**Crystals of four elements: longitudinal speed of sound and minimum optical phonon frequency**

Below are 12 crystals of four elements with their longitudinal speed of sound and minimum optical phonon frequency. The values come from calculations with MACE-MPA-0, run in MACE 0.3.16.

```
crystal,longitudinal speed of sound (km/s),min. optical phonon at Γ (cm⁻¹)
KFeNiAs2 (I-4m2),3.680,98.62
InBiC3N6 (R3c),4.575,50.66
K2SrC2O6 (R-3m),4.890,63.93
TiTa2Co8W (P3m1),5.128,71.16
Li2NiAuO4 (I-4m2),5.276,138.71
Co2Pt5RuSi8 (Cm),5.336,57.00
Ba2CrSi2O8 (P4bm),5.405,43.80
NaLiIr2O6 (R3),5.409,119.18
LaCuPO (R-3m),5.459,75.05
FeCo2Ni4Ag (Pmm2),5.652,114.63
TaNbCu2O6 (R-3),6.302,-40.78
Zr2TiWSi4 (Pm),6.340,93.93
```

- The minimum optical phonon frequency is highest for Li2NiAuO4 (138.71 cm⁻¹) and lowest for TaNbCu2O6 (-40.78 cm⁻¹).
- The minimum optical phonon frequency and the longitudinal speed of sound show no clear relation in this table.
- Mean minimum optical phonon frequency of the 3 crystals that contain nickel: 117.32 cm⁻¹. Mean minimum optical phonon frequency of the others: 59.33 cm⁻¹.

If a phonon frequency in the table is negative, read it as imaginary. This means the structure is not stable in this form.